## Crystals of space group P6_3mc compared by maximum zone-centre phonon frequency without LO shift, elastic constant C33, bulk modulus and mean nearest-neighbour distance

Here 20 crystals of space group P6_3mc are set side by side by their maximum zone-centre phonon frequency without LO shift, elastic constant C33, bulk modulus and mean nearest-neighbour distance. Every value was computed with PET-OMat-S using UPET 0.3.1.

```
crystal    max. phonon at Γ, no LO shift (cm⁻¹)  C33 (GPa)  bulk modulus (GPa)  mean nearest-neighbour distance (Å)
SiSnC2                                      859        391              156.70                                 1.97
VGaC2                                       838        259              154.50                                 1.93
RuBC                                        820        555              304.63                                 1.82
MoSi2C3                                     789        432              203.43                                 1.91
TiGeC2                                      723        289              156.69                                 2.02
HfTiC2                                      695        191              154.89                                 2.05
TiAlWC                                      670        331              173.00                                 2.28
Ga5C3N                                      662        226              128.01                                 1.99
Sc5C3N                                      619        168              117.57                                 2.15
In5C3N                                      539        144               93.71                                 2.22
GePb3C2                                     450         77               52.96                                 2.41
AlGaInP3                                    436        151               70.21                                 2.41
La4CdS6O                                    358        130               67.16                                 2.59
AlGaInAs3                                   350        121               57.17                                 2.52
ScTaFe4                                     336        220               99.85                                 2.55
HgS                                         268         83               47.75                                 2.60
LiMgSb                                      267         40               29.94                                 2.86
SiPb3                                       264         42               28.38                                 2.80
CdPbSe2                                     202         60               30.15                                 2.75
K6ZnTe4                                     148         19               15.29                                 3.18
```

The elastic constant C33 spans a range from 19 GPa for K6ZnTe4 up to 555 GPa for RuBC. There is a general trend linking the two properties. Crystals whose bulk modulus is higher mostly have an elastic constant C33 that is higher too. The trend does not always hold. HfTiC2 has a higher bulk modulus than Ga5C3N (154.89 GPa against 128.01 GPa), yet its elastic constant C33 is lower: 191 GPa compared with 226 GPa. The 11 crystals in the table that contain carbon have a mean elastic constant C33 of 278 GPa, compared with 96 GPa for the rest.